## Computed elastic constant C11, estimated Vickers hardness and elastic constant C12 for a set of crystals that contain arsenic

The table lists the elastic constant C11, estimated Vickers hardness and elastic constant C12 of 9 crystals that contain arsenic, which I calculated with LDA in the unnamed code.

| crystal | structure | C11 (GPa) | estimated Vickers hardness (GPa) | C12 (GPa) |
|---|---|---|---|---|
| In4SbAs3 | P-43m | 78.27 | 3.81 | 44.8 |
| In4As3P | P-43m | 87.07 | 4.28 | 49.9 |
| InAs | wurtzite | 99.52 | 4.13 | 45.4 |
| AlAs | wurtzite | 134.30 | 6.01 | 52.8 |
| GaAs | wurtzite | 141.19 | 6.83 | 48.3 |
| Al2AsP | P3m1 | 150.04 | 6.66 | 53.3 |
| Al2AsP | R3m | 150.19 | 6.67 | 53.4 |
| Ga2AsP | P3m1 | 157.96 | 7.64 | 48.4 |
| Ga2AsP | R3m | 158.02 | 7.65 | 48.5 |

Most crystals with a higher estimated Vickers hardness also have a higher elastic constant C11. This does not hold for In4As3P and InAs. With 4.28 GPa against 4.13 GPa, In4As3P has the higher estimated Vickers hardness, yet its elastic constant C11 is lower: 87.07 GPa against 99.52 GPa. Split by whether they contain indium, the crystals give mean estimated Vickers hardnesses of 4.07 GPa (the 3 that do) and 6.91 GPa (the rest).